## Computed minimum direct gaps of crystals that contain gallium

The following minimum direct gaps of 6 crystals that contain gallium were calculated with Quantum ESPRESSO at the PBE level. The mean atomic mass needs no calculation of the crystal and is derived from the formula alone.

| crystal | mean atomic mass (u) | minimum direct gap (eV) |
|---|---|---|
| Al3Ga2Sb5 (Cm) | 83 | 0.573 |
| ScGa2BAs4 (Pm) | 62 | 0.317 |
| Y3GaN4 (R-3m) | 49 | 1.414 |
| AlGaBAs3 (C222_1) | 55 | 1.138 |
| Y2GaBN4 (Cm) | 39 | 0.606 |
| ScAl2Ga2N5 (C2/m) | 31 | 2.300 |

ScAl2Ga2N5 has the largest minimum direct gap in the table (2.300 eV), and ScGa2BAs4 has the smallest minimum direct gap (0.317 eV). The minimum direct gap tends to run against the mean atomic mass: a higher mean atomic mass usually comes with a smaller minimum direct gap. Al3Ga2Sb5 and ScGa2BAs4 go against this tendency: Al3Ga2Sb5 has the higher mean atomic mass (83 u against 62 u), yet its minimum direct gap is larger (0.573 eV against 0.317 eV). Averaged over the 3 crystals that contain nitrogen, the minimum direct gap is 1.440 eV, compared with 0.676 eV for the rest.